Crystals that contain tin and their density, volume per atom and minimum direct gap

What we had here were 14 crystals that contain tin, and for each of them we calculated the density, volume per atom and minimum direct gap with PBE+D3, using GPAW.

| crystal | density (g/cm³) | volume per atom (Å³) | minimum direct gap (eV) |
|---|---|---|---|
| Si4SnC5 (I-4) | 4.240 | 11.4 | 2.14 |
| SiSnC2 (P-4m2) | 5.440 | 13.0 | 2.03 |
| SnO2 (I4_1/amd) | 6.006 | 13.9 | 1.91 |
| SnC (P3m1) | 6.730 | 16.1 | 0.78 |
| SnO2 (P6_222) | 3.666 | 22.8 | 2.01 |
| SnS2 (CdI2 type) | 4.350 | 23.3 | 1.82 |
| SnS2 (P6_3mc) | 4.349 | 23.3 | 1.50 |
| SnS2 (Fd-3m) | 4.313 | 23.5 | 1.23 |
| SnSeS (P3m1) | 5.116 | 24.9 | 1.31 |
| SnSeS (C2/m) | 5.098 | 24.9 | 1.06 |
| SnSeS (P2/m) | 5.091 | 25.0 | 0.95 |
| SnSe2 (CdI2 type) | 5.768 | 26.5 | 0.97 |
| SnS2 (I-42d) | 3.686 | 27.5 | 1.69 |
| CsSnI3 (cubic perovskite) | 4.343 | 48.4 | 0.34 |

Crystals whose minimum direct gap was larger usually had a volume per atom that was smaller, with some exceptions. SnS2 (I-42d) and SnC were among the cases that broke the trend. With 1.69 eV, SnS2 (I-42d) had a minimum direct gap that was larger than the 0.78 eV of SnC, and still its volume per atom of 27.5 Å³ was larger than the 16.1 Å³ of SnC. The largest volume per atom in the table belonged to CsSnI3 (48.4 Å³), and the smallest volume per atom belonged to Si4SnC5 (11.4 Å³).